### Table of volume per atom and density for crystals that contain titanium

For 11 crystals that contain titanium, we calculated the volume per atom and density with PBEsol+D3 in GPAW, and the results are listed in the table. Unlike the other columns, the mean atomic mass needs no calculation, since the formula alone fixes it.

| crystal | structure | volume per atom (Å³) | mean atomic mass (u) | density (g/cm³) |
|---|---|---|---|---|
| Ti3Nb | Cu3Au type | 16.3 | 59.1 | 6.0 |
| TiSe | NiAs type | 16.2 | 63.4 | 6.5 |
| TiNCl | Pmmn | 15.9 | 32.4 | 3.4 |
| TiAu | CsCl type | 16.3 | 122.4 | 12.5 |
| BaTiO3 | P4mm | 12.6 | 46.6 | 6.1 |
| ZrTiN2 | P4/mmm | 10.5 | 41.8 | 6.6 |
| Ti2Co | cubic Laves | 13.5 | 51.6 | 6.3 |
| TiNi | CsCl type | 12.8 | 53.3 | 6.9 |
| TiAl | WC type | 15.7 | 37.4 | 4.0 |
| TiO | Pm-3m | 10.8 | 31.9 | 4.9 |
| TiAg | P4/nmm | 16.0 | 77.9 | 8.1 |

A similar mean atomic mass does not mean a similar volume per atom. For TiNCl the values are 32.4 u and 15.9 Å³, for TiO they are 31.9 u and 10.8 Å³. In most cases, going to a crystal with a higher mean atomic mass also brings a larger volume per atom. The tendency does not hold everywhere. Take BaTiO3 and TiNCl: BaTiO3 has the higher mean atomic mass, 46.6 u against 32.4 u, but its volume per atom of 12.6 Å³ is smaller than the 15.9 Å³ of TiNCl.